Using PBE as implemented in VASP, we obtain the maximum shift of a host atom, gap between filled and empty levels and defect formation energy of 12 oxygen interstitials in crystals that contain germanium, shown in the table.

```
crystal,crystal structure,defect,max. shift of a host atom (Å),gap between filled and empty levels (eV),defect formation energy (eV)
Hf2SiGeO8,I-4,"O interstitial, cell of 25 atoms",0.852,4.4,2.465
HfGeO4,I4_1/a,"O interstitial, cell of 25 atoms",0.874,4.0,2.375
Si3GeO8,C2,"O interstitial, cell of 25 atoms",0.828,3.9,1.858
Si5GeN8,Pm,"O interstitial, cell of 29 atoms",0.192,3.8,1.535
Mg2SiGeO6,Cm,"O interstitial, cell of 31 atoms",0.751,3.3,1.034
Mg2TiGeO6,R3,"O interstitial, cell of 41 atoms",0.628,2.9,1.828
Si3Ge3N8,R3,"O interstitial, cell of 29 atoms",0.549,2.4,0.810
SiGe5N8,F-43m,"O interstitial, cell of 29 atoms",0.462,1.0,1.343
Zn2GeSnO6,R3,"O interstitial, cell of 41 atoms",0.642,0.9,2.427
Si5Ge3,R3m,"O interstitial, cell of 33 atoms",0.449,0.6,-1.837
ZnGeAs2,I-42d,"O interstitial, cell of 33 atoms",0.494,0.1,-1.111
Ge,P6_3/mmc,"O interstitial, +1.5% biaxial strain in the (0001) plane, cell of 37 atoms",0.425,0.0,-1.261
```

The data show a broad trend in which the defect formation energy is higher where the maximum shift of a host atom is larger. The O interstitial in ZnGeAs2 departs from this trend: its maximum shift of a host atom is larger than that of the O interstitial in Si5GeN8 (0.494 Å against 0.192 Å), yet its defect formation energy is lower (-1.111 eV against 1.535 eV).

The largest maximum shift of a host atom belongs to the O interstitial in HfGeO4, with 0.874 Å. At the other end, the maximum shift of a host atom of the O interstitial in Si5GeN8 is smallest, with 0.192 Å. Crystals that contain oxygen, 6 in number, reach a mean maximum shift of a host atom of 0.762 Å, while the others reach 0.428 Å. Each defect is neutral, and its energy refers to exchange of atoms with the pure elements.